We calculated the band gaps of 7 crystals of space group R-3m that contain cadmium with PBE in the unnamed plane-wave code. The results are collected in the table. The mean atomic mass is not a calculated result but follows directly from the formula. The band gaps obtained with PBE are typically smaller than those measured.

\begin{tabular}{lrr}
\hline
crystal & mean atomic mass (u) & band gap (eV) \\
\hline
CdW2 & 160.03 & 0.0 \\
CdTe6 & 125.43 & 0.0 \\
Cd & 112.41 & 0.0 \\
Cd3Br2 & 99.41 & 0.3 \\
Cd3S2 & 80.27 & 0.2 \\
MgCdSe2 & 73.66 & 0.6 \\
Mg3Cd2Se5 & 69.26 & 0.5 \\
\hline
\end{tabular}

In general, the mean atomic mass is lower where the band gap is larger. The tendency fails for Cd3Br2 and Cd3S2. Although Cd3Br2 has the larger band gap, 0.3 eV against 0.2 eV, its mean atomic mass of 99.41 u is higher than the 80.27 u of Cd3S2.